Table of defect formation energy and gap between filled and empty levels for oxygen vacancies

Below you find the defect formation energy and gap between filled and empty levels of 11 oxygen vacancies. None of these values were measured. They were calculated with PBE in GPAW 26.7.0.

| crystal | crystal structure | defect | defect formation energy (eV) | gap between filled and empty levels (eV) |
|---|---|---|---|---|
| NaO | P-62m | O vacancy (site 1 of 2), cell of 35 atoms | -0.998 | 2.038 |
| WO3 | ReO3 type | O vacancy, cell of 31 atoms | 0.439 | 0.000 |
| SiO2 | Pna2_1 | O vacancy (site 1 of 2), cell of 23 atoms | 0.767 | 5.473 |
| Ta2O5 | Cmmm | O vacancy (site 2 of 3), cell of 27 atoms | 1.794 | 0.630 |
| BaSnO3 | Cmmm | O vacancy (site 2 of 2), −1.2% biaxial strain in the (110) plane, cell of 29 atoms | 3.687 | 0.607 |
| ScInO3 | R32 | O vacancy (site 1 of 2), cell of 39 atoms | 3.873 | 2.195 |
| GeSnO4 | Pmn2_1 | O vacancy (next to 2 Ge and 1 Sn), cell of 23 atoms | 4.061 | 0.717 |
| SiGeO4 | Cmmm | O vacancy (next to 1 Ge and 2 Si), cell of 23 atoms | 4.335 | 2.995 |
| ScAl3O6 | Cm | O vacancy (next to 2 Al and 1 Sc), cell of 29 atoms | 6.077 | 1.695 |
| Y2TaNbO8 | P2 | O vacancy (site 3 of 4), cell of 23 atoms | 6.414 | 0.741 |
| LuYO3 | R32 | O vacancy (site 2 of 2), cell of 29 atoms | 6.526 | 1.377 |

The defect formation energy and the gap between filled and empty levels do not follow each other in any clear way. Knowing one does not tell you the other in this table. Which crystal has the largest gap between filled and empty levels? The answer is the O vacancy in SiO2, with 5.473 eV. The smallest gap between filled and empty levels is found for the O vacancy in WO3, with 0.000 eV. The defect energies are for atoms exchanged with the pure elements. All of the defects are neutral.